Listed here are 9 films with (010) faces with their mean nearest-neighbour distance, surface energy and density of states near the Fermi level, all calculated with PBE using GPAW.

```
crystal	crystal structure	film	mean nearest-neighbour distance (Å)	surface energy (J/m²)	DOS within 0.2 eV of the Fermi level (states/eV per atom)
PtIrSiGe(010)	P2_1/m	5.5 Å	2.40	1.579	0.498
TiGa6W(010)	C2/m	3.8 Å	2.59	1.331	0.732
SiC(010)	Cm	5.6 Å	1.69	1.362	0.272
SrGa2In2(010)	Imm2	4.9 Å	2.87	0.511	0.640
Hf2TaNbC4(010)	C2/m	8.1 Å	2.18	3.326	0.281
NiPtSi2(010)	Pmn2_1	10.8 Å	2.35	1.716	0.353
ZnCuS2(010)	Pmc2_1	13.0 Å	2.28	0.399	0.732
VGeO4(010)	Cmmm	9.7 Å	1.87	0.394	0.315
Ga3Sn(010)	Cm	5.2 Å	2.62	0.377	0.607
```

The mean nearest-neighbour distances and densities of states near the Fermi level broadly rise together: crystals with a larger mean nearest-neighbour distance mostly show a higher density of states near the Fermi level. Compare Ga3Sn(010) with ZnCuS2(010): the mean nearest-neighbour distance is 2.62 Å for Ga3Sn(010) and 2.28 Å for ZnCuS2(010), so larger for Ga3Sn(010), whereas the density of states near the Fermi level of Ga3Sn(010), 0.607 states/eV per atom, is lower than that of ZnCuS2(010), 0.732 states/eV per atom.